Crystals of space group P3m1: entropy at 298 K and elastic constant C12

The table below lists the entropy at 298 K and elastic constant C12 of 11 crystals of space group P3m1, as calculated with PBEsol in VASP.

\begin{tabular}{lrr}
\hline
crystal & entropy at 298 K (J/(K·mol of atoms)) & C12 (GPa) \\
\hline
ScGaN2 & 17.6 & 119.30 \\
AlB3P4 & 15.2 & 53.62 \\
Al3AsP2 & 23.5 & 52.97 \\
AlBSbP & 21.7 & 49.57 \\
AlBP2 & 16.9 & 49.01 \\
MgHgSe2 & 42.0 & 43.36 \\
AlIn2As3 & 35.5 & 40.82 \\
GaB2Sb3 & 27.4 & 38.17 \\
ZnCd2Te2Se & 45.1 & 34.04 \\
ZnHg2Te3 & 49.5 & 32.35 \\
MgZnTe2 & 40.5 & 31.91 \\
\hline
\end{tabular}

Of all entries, the elastic constant C12 is highest for ScGaN2 and lowest for MgZnTe2, the values being 119.30 GPa and 31.91 GPa respectively. For most pairs of crystals in the table, the one with the higher entropy at 298 K has the lower elastic constant C12. The tendency does not hold for Al3AsP2 and AlBP2. With an entropy at 298 K of 23.5 J/(K·mol of atoms), Al3AsP2 exceeds AlBP2 (16.9 J/(K·mol of atoms)) in this respect, but its elastic constant C12 of 52.97 GPa is higher than that of AlBP2, which is 49.01 GPa. The 3 crystals that contain tellurium have a mean elastic constant C12 of 32.77 GPa, against 55.85 GPa for the remaining entries.